C-axis phonon-limited resistivity at 300 K, Drude plasma energy, lattice parameter a and product of resistivity and mean free path for crystals of the NiAs type

Below are 10 crystals of the NiAs type with their c-axis phonon-limited resistivity at 300 K, Drude plasma energy, lattice parameter a and product of resistivity and mean free path. All values come from PBEsol calculations run in the unnamed plane-wave code.

| crystal | c-axis phonon-limited resistivity at 300 K (μΩ cm) | Drude plasma energy (eV) | a (Å) | resistivity × mean free path (×10⁻¹⁶ Ω m²) |
|---|---|---|---|---|
| LaTe | 29.2 | 3.03 | 4.3876 | 22.913 |
| TaP | 26.0 | 3.38 | 3.2567 | 19.472 |
| LaH | 32.3 | 3.75 | 3.4521 | 13.751 |
| IrSn | 17.1 | 6.28 | 3.9800 | 11.187 |
| NiS | 28.3 | 4.68 | 3.4059 | 10.371 |
| RhTe | 20.6 | 5.83 | 4.0080 | 10.049 |
| NbRh | 25.9 | 5.52 | 3.8827 | 8.471 |
| TiAl | 61.2 | 4.90 | 2.8607 | 8.007 |
| NbS | 33.3 | 6.32 | 3.2551 | 7.727 |
| AlRh | 6.6 | 6.63 | 2.8443 | 7.447 |

The product of resistivity and mean free path mostly runs against the Drude plasma energy. A crystal whose Drude plasma energy is higher usually has a smaller product of resistivity and mean free path. An exception appears with IrSn, whose Drude plasma energy of 6.28 eV exceeds that of TiAl (4.90 eV). Its product of resistivity and mean free path, 11.187 ×10⁻¹⁶ Ω m², is nevertheless larger than that of TiAl, 8.007 ×10⁻¹⁶ Ω m².